Summary of degree of spin polarisation near the Fermi level and Fermi velocity for crystals of space group P-6m2

This memo covers 6 crystals of space group P-6m2. Their degree of spin polarisation near the Fermi level and Fermi velocity were calculated with SIESTA using LDA, and the results are tabulated below. Before these calculations, all structures had been relaxed using PBEsol.

```
crystal  degree of spin polarisation (%)  mean Fermi velocity (×10⁵ m/s)
FeCo2Ni                             36.5                           2.246
FeCo2Pd                             64.4                           2.252
HfCrN2                              35.1                           2.690
CoNiRu2                              7.5                           3.328
CoRu2Mo                              2.5                           3.523
CoIrRu2                              3.9                           4.255
```

Broadly, Fermi velocity and degree of spin polarisation near the Fermi level move in opposite directions: where the Fermi velocity is higher, the degree of spin polarisation near the Fermi level is usually lower. Compare FeCo2Pd with FeCo2Ni: Fermi velocity 2.252 ×10⁵ m/s against 2.246 ×10⁵ m/s, degree of spin polarisation near the Fermi level 64.4 % against 36.5 %. Here the higher Fermi velocity comes with a higher degree of spin polarisation near the Fermi level, contrary to the tendency. The Fermi velocity hardly differs between FeCo2Ni and FeCo2Pd (2.246 ×10⁵ m/s, 2.252 ×10⁵ m/s), whereas the degree of spin polarisation near the Fermi level does (36.5 %, 64.4 %). The degree of spin polarisation near the Fermi level ranges from 2.5 % for CoRu2Mo to 64.4 % for FeCo2Pd. The 3 crystals that contain ruthenium have a mean degree of spin polarisation near the Fermi level of 4.6 %, against 45.3 % for the remainder.